What follows is a table of band gap, effective electron mass and formation energy for 13 crystals that contain gallium, computed with r2SCAN in the unnamed code. Whether all of these crystals can be made is not something these calculations show. Some of them exist only on paper.

| crystal | structure | band gap (eV) | electron mass (mₑ) | formation energy (eV/atom) |
|---|---|---|---|---|
| AlGa2SbAs2 | Pm | 0.63 | 0.07 | -0.40 |
| GaIn4P5 | R3m | 0.87 | 0.10 | -0.38 |
| GaCuSiO4 | Cc | 0.94 | 1.06 | -1.95 |
| ScAlGa6N8 | C2/m | 1.17 | 0.23 | -0.56 |
| GaAuSnS4 | I-4 | 1.27 | 0.19 | -0.47 |
| YAlGaN3 | P3m1 | 1.40 | 0.42 | -0.98 |
| Y3Ga2InN6 | Cm | 1.67 | 0.19 | -0.93 |
| Ga6PN5 | P31m | 1.77 | 0.17 | -0.51 |
| LuGa2InO6 | P-3m1 | 2.41 | 0.29 | -2.47 |
| ScGa4In3O12 | C2/m | 2.58 | 0.26 | -2.21 |
| Al5GaN6 | P31m | 4.40 | 0.30 | -1.47 |
| Al4Ga4Si3GeO20 | P1 | 4.47 | 0.42 | -2.69 |
| Sc5Ga3O12 | R3 | 4.96 | 0.62 | -3.14 |

The effective electron mass is largest for GaCuSiO4 (1.06 mₑ) and smallest for AlGa2SbAs2 (0.07 mₑ). On the whole, the effective electron mass goes down as the formation energy goes up: where the formation energy is higher, the effective electron mass is mostly smaller. Compare YAlGaN3 with ScGa4In3O12: the formation energy is -0.98 eV/atom for YAlGaN3 and -2.21 eV/atom for ScGa4In3O12, so YAlGaN3 has the higher formation energy. Even so, its effective electron mass of 0.42 mₑ is larger than the 0.26 mₑ of ScGa4In3O12. Likewise, GaCuSiO4 has a higher formation energy than Al4Ga4Si3GeO20 (-1.95 eV/atom and -2.69 eV/atom), but the effective electron mass of GaCuSiO4 is larger than that of Al4Ga4Si3GeO20, with 1.06 mₑ against 0.42 mₑ. The 5 crystals that contain oxygen have a mean effective electron mass of 0.53 mₑ, the others one of 0.21 mₑ.